## Crystals of space group Pnma: formation energy, volume per atom and maximum atomic spin moment

With VASP 6.6.1, the formation energy, volume per atom and maximum atomic spin moment were computed at the PBE+U level for 9 crystals of space group Pnma, which are collected in the following table. No calculation is required for the mean atomic mass, which is fixed by the formula.

```
crystal     formation energy (eV/atom)  volume per atom (Å³)  mean atomic mass (u)  max. spin moment of an atom (μB)
GdCrO3                           -3.16                 11.67                  51.4                               6.8
LiCrPO4                          -2.57                 11.09                  22.0                               3.8
VCoGeO4                          -1.92                 11.84                  35.2                               2.7
FeNiGeO4                         -1.74                 11.55                  35.9                               3.8
MnTeO3                           -1.74                 13.47                  46.1                               4.6
LiEuSb                           -0.96                 26.98                  93.6                               6.7
GdPdSn                           -0.89                 22.91                 127.5                               6.9
GdHgPt                           -0.80                 22.62                 184.3                               6.9
EuSc2PdSi3                       -0.72                 19.27                  61.8                               6.7
```

Among the listed crystals, the formation energy of EuSc2PdSi3 is highest and that of GdCrO3 is lowest, with -0.72 eV/atom and -3.16 eV/atom respectively. In general, a larger volume per atom goes with a higher formation energy in this table, although the relation does not hold for every pair. An exception to this tendency is LiEuSb: its volume per atom is larger than that of EuSc2PdSi3 (26.98 Å³ against 19.27 Å³), yet its formation energy is lower (-0.96 eV/atom against -0.72 eV/atom).